This table gives calculated mean nearest-neighbour distance and maximum zone-centre phonon frequency without LO shift for 13 crystals that contain carbon. The calculations used PET-OMat-S and were run in UPET. The chemical formula fixes the mean atomic mass, so this quantity requires no calculation.

| crystal | structure | mean nearest-neighbour distance (Å) | max. phonon at Γ, no LO shift (cm⁻¹) | mean atomic mass (u) |
|---|---|---|---|---|
| LaBC | I4mm | 1.8126 | 1420.5 | 53.9 |
| Ru2B3C | Pmn2_1 | 1.8757 | 881.5 | 41.1 |
| ZrSi7Ge3C5 | Pm | 2.0109 | 869.3 | 35.4 |
| SnC | R-3m | 1.8956 | 805.3 | 65.4 |
| V2Si3CN4 | R-3m | 1.9128 | 750.1 | 25.4 |
| Ta2NbC3 | P-62c | 2.1469 | 747.3 | 81.8 |
| TiTa2VC4 | Pmmm | 2.1803 | 732.1 | 63.6 |
| TaBC2 | P3m1 | 1.8348 | 728.3 | 53.9 |
| ZrSi2Ge2C | P3m1 | 2.2162 | 687.8 | 50.8 |
| Zr4Cr2C3N3 | P4mm | 2.1363 | 677.9 | 45.6 |
| Co2CS | Pmn2_1 | 1.9610 | 636.0 | 40.5 |
| Ga3Pt3BC | Amm2 | 2.2043 | 531.9 | 102.2 |
| Mg3InC | Pm-3m | 2.4360 | 485.7 | 39.9 |

A larger mean nearest-neighbour distance tends to go with a lower maximum zone-centre phonon frequency without LO shift, although the relation is not strict. Against this tendency, the maximum zone-centre phonon frequency without LO shift of ZrSi7Ge3C5 is higher than that of TaBC2, 869.3 cm⁻¹ as opposed to 728.3 cm⁻¹, even though ZrSi7Ge3C5 has the larger mean nearest-neighbour distance of the two (2.0109 Å as opposed to 1.8348 Å).